This table gives surface energy, minimum direct gap and ionisation energy for 11 films with (100) faces. They were computed in Quantum ESPRESSO 7.5 at the PBEsol level.

| crystal | crystal structure | film | surface energy (J/m²) | minimum direct gap (eV) | ionisation energy (eV) |
|---|---|---|---|---|---|
| Mg4CdS5(100) | I-4m2 | 4.0 Å | 0.511 | 2.897 | 6.3 |
| La2AlGaO6(100) | I4/m | 5.4 Å | 1.111 | 3.429 | 5.8 |
| MgCd4Se4S(100) | Imm2 | 8.5 Å | 0.382 | 1.519 | 5.8 |
| ZnCd2Hg2S5(100) | Imm2 | 4.1 Å | 0.292 | 1.597 | 5.7 |
| MgZn3O4(100) | Imm2 | 5.2 Å | 1.202 | 1.359 | 5.4 |
| GaInAs2(100) | Pmn2_1 | 4.2 Å | 0.489 | 1.555 | 5.2 |
| CdHg4Te5(100) | I-4m2 | 4.6 Å | 0.169 | 1.325 | 5.1 |
| Si2GeC(100) | Pmn2_1 | 10.2 Å | 1.083 | 0.689 | 4.9 |
| LaTeF(100) | P4/nmm | 6.4 Å | 0.751 | 0.862 | 4.2 |
| SrZnNF(100) | P4/nmm | 5.5 Å | 0.826 | 0.830 | 3.6 |
| CaGaN(100) | P4/nmm | 3.5 Å | 1.014 | 0.714 | 2.9 |

Of all entries, Mg4CdS5(100) has the highest ionisation energy (6.3 eV) and CaGaN(100) the lowest (2.9 eV). The ionisation energy and the minimum direct gap tend to rise together: a higher ionisation energy usually goes with a larger minimum direct gap.

Si2GeC(100) and SrZnNF(100) go against this tendency. The ionisation energy of Si2GeC(100) is higher (4.9 eV against 3.6 eV), yet its minimum direct gap is smaller: 0.689 eV against 0.830 eV. Averaged over the 3 crystals that contain sulfur, the ionisation energy is 5.9 eV. For the rest it is 4.6 eV.